# Point defects in crystals that contain sulfur compared by density of states near the Fermi level and maximum atomic spin moment

For 8 point defects in crystals that contain sulfur, the density of states near the Fermi level and maximum atomic spin moment were calculated with LDA in CP2K 2026.2. The results are listed in the table below. All calculations used structures previously relaxed with PBE+D3(BJ).

| crystal | crystal structure | defect | DOS within 0.4 eV of the Fermi level (states/eV per atom) | max. spin moment of an atom (μB) |
|---|---|---|---|---|
| VMo3Te2S6 | P3m1 | P-doped, cell of 36 atoms | 0.28 | 0.893 |
| VMoTe2S2 | P3m1 | H interstitial, cell of 25 atoms | 0.30 | 0.557 |
| Sc2CuSeS3 | P-6m2 | Br-doped, cell of 28 atoms | 0.41 | 0.000 |
| VMoSe2S2 | P-6m2 | V vacancy, cell of 23 atoms | 0.46 | 0.000 |
| VMoSeS3 | P3m1 | Se vacancy, cell of 23 atoms | 0.49 | 0.000 |
| VMoS4 | P-6m2 | Sb-doped, cell of 24 atoms | 0.52 | 0.000 |
| VS2 | P6_3/mmc | F interstitial, cell of 25 atoms | 0.54 | 0.622 |
| VSeS | P3m1 | 8.33% Br | 0.61 | 0.792 |

Here the density of states near the Fermi level and the maximum atomic spin moment do not vary together in any recognizable way.